CP2K calculations with PBE gave the outward shift of the neighbours and maximum shift of a host atom of the 13 point defects in crystals that contain silicon set out in the table.

```
crystal   crystal structure                                                                                defect  mean outward shift of neighbours (Å)  max. shift of a host atom (Å)
NiPtSi         half-Heusler                                                          Ni vacancy, cell of 23 atoms                                −0.042                            0.0
Si3Ge                   R3m                                     Si-on-Ge antisite (site 1 of 2), cell of 32 atoms                                −0.039                            0.0
Si3Ge3N8                 Pm                                             N vacancy (site 4 of 8), cell of 27 atoms                                −0.096                            0.1
WMoSi3Ge               P4mm                                                   Ge-on-Mo antisite, cell of 24 atoms                                 0.066                            0.1
Si                  diamond                                                          Si vacancy, cell of 31 atoms                                −0.114                            0.1
Si7Ge                 P-43m                                                          Ge vacancy, cell of 31 atoms                                −0.140                            0.1
Ti2Si3C5                R3m                                            Ti vacancy (site 1 of 2), cell of 39 atoms                                 0.104                            0.2
CoNi3Si8              Pm-3m                                                          Ni vacancy, cell of 23 atoms                                −0.050                            0.3
SiGe                   R-3m                                                          Ge vacancy, cell of 51 atoms                                −0.281                            0.3
Si3Ge4Sn               Pmm2                                  Ge vacancy (next to 2 Si and 2 Sn), cell of 31 atoms                                −0.339                            0.5
CoAuSi4                C2/m               Au vacancy, −0.8% biaxial strain in the (10-10) plane, cell of 23 atoms                                −0.187                            1.3
Si4GeC                 P3m1                                                           C vacancy, cell of 23 atoms                                −0.231                            1.4
Si4Ge3Sn                 Pm  Si vacancy (site 3 of 4), +0.75% biaxial strain in the (100) plane, cell of 31 atoms                                −0.519                            2.0
```

The outward shift of the neighbours is largest for the Ti vacancy in Ti2Si3C5 (0.104 Å) and smallest for the Si vacancy in Si4Ge3Sn (−0.519 Å). By and large, the maximum shift of a host atom falls as the outward shift of the neighbours rises. Crystals whose outward shift of the neighbours is larger tend to have a maximum shift of a host atom that is smaller. Compare the Ti vacancy in Ti2Si3C5 and the Ni vacancy in NiPtSi. Although the Ti vacancy in Ti2Si3C5 has the larger outward shift of the neighbours (0.104 Å, with −0.042 Å for the Ni vacancy in NiPtSi), its maximum shift of a host atom is larger, at 0.2 Å against 0.0 Å. The Ni vacancy in CoNi3Si8 and the Ge vacancy in Si7Ge also break the pattern. Although the Ni vacancy in CoNi3Si8 has a larger outward shift of the neighbours than the Ge vacancy in Si7Ge (−0.050 Å and −0.140 Å respectively), its maximum shift of a host atom is larger: 0.3 Å, compared with 0.1 Å.